# Minimum direct gap and mean nearest-neighbour distance of films that contain gallium

For 17 films that contain gallium, minimum direct gap and mean nearest-neighbour distance were calculated with PBEsol in VASP and are tabulated below.

| crystal | crystal structure | film | minimum direct gap (eV) | mean nearest-neighbour distance (Å) |
|---|---|---|---|---|
| GaPO4(100) | I-4 | 7.4 Å | 3.19 | 1.590 |
| CsGaSe3(010) | P2_1/c | 19.2 Å | 1.81 | 2.629 |
| GaSb(11-20) | wurtzite | 4.3 Å | 1.25 | 2.599 |
| GaIn2P3(100) | I-4m2 | 4.0 Å | 1.47 | 2.397 |
| Sc2Ga3N5(110) | – | 8 Å, Sc at the surface | 0.60 | 2.068 |
| AlGa2As2N(100) | Imm2 | 3.7 Å | 0.37 | 2.133 |
| AlGaSbAs(11-20) | R3m | 8.3 Å | 1.05 | 2.494 |
| Ga4Sb3As(010) | Cm | 8.5 Å | 0.96 | 2.543 |
| Al3Ga2P5(010) | Cm | 5.8 Å | 0.63 | 2.338 |
| Al3Ga2Sb5(100) | Imm2 | 4.4 Å | 1.29 | 2.614 |
| Ga3Sb2P(11-20) | P3m1 | 8.3 Å | 1.05 | 2.489 |
| Ga3In2As5(11-20) | R3m | 8.2 Å | 1.04 | 2.492 |
| Ga3AlN4(010) | Cm | 6.3 Å | 2.07 | 1.857 |
| Ga5SbAs4(010) | Cm | 8.2 Å | 1.02 | 2.457 |
| GaAlP2(11-20) | P3m1 | 7.7 Å | 1.79 | 2.321 |
| GaInAs2(11-20) | R3m | 4.2 Å | 1.70 | 2.455 |
| Al4GaP5(100) | Imm2 | 7.7 Å | 1.32 | 2.333 |

The minimum direct gap is largest for GaPO4(100), at 3.19 eV, and smallest for AlGa2As2N(100), at 0.37 eV. Sorting by minimum direct gap reveals no consistent pattern in the mean nearest-neighbour distance.